### Calculated density of states near the Fermi level, mean nearest-neighbour distance, surface energy and work function of films that contain molybdenum

The table covers 7 films that contain molybdenum. Each row gives density of states near the Fermi level, mean nearest-neighbour distance, surface energy and work function as calculated with r2SCAN+SOC, using the unnamed code.

```
crystal       crystal structure    film  DOS within 0.2 eV of the Fermi level (states/eV per atom)  mean nearest-neighbour distance (Å)  surface energy (J/m²)  work function (eV)
TaMoN(110)               P4/nmm   4.3 Å                                                       0.50                                2.156                   2.42                 3.8
TiMo8(100)               I4/mmm   9.4 Å                                                       0.75                                2.611                   3.64                 4.1
Ta3WMo2(101)             P4/mmm   9.1 Å                                                       0.80                                2.690                   3.37                 3.8
MoP(11-20)              WC type   8.1 Å                                                       0.85                                2.410                   2.61                 4.6
W3Mo(010)                  Cmmm   4.5 Å                                                       0.86                                2.594                   3.27                 4.6
TiMo(010)                  Cmmm   4.7 Å                                                       1.16                                2.632                   2.42                 4.7
V6Mo(11-20)                 R-3  11.1 Å                                                       1.43                                2.483                   3.09                 4.2
```

The density of states near the Fermi level and the work function mostly go together. A higher density of states near the Fermi level usually comes with a larger work function. Against this tendency, V6Mo(11-20) has a higher density of states near the Fermi level than MoP(11-20) (1.43 states/eV per atom against 0.85 states/eV per atom) and yet a smaller work function (4.2 eV against 4.6 eV).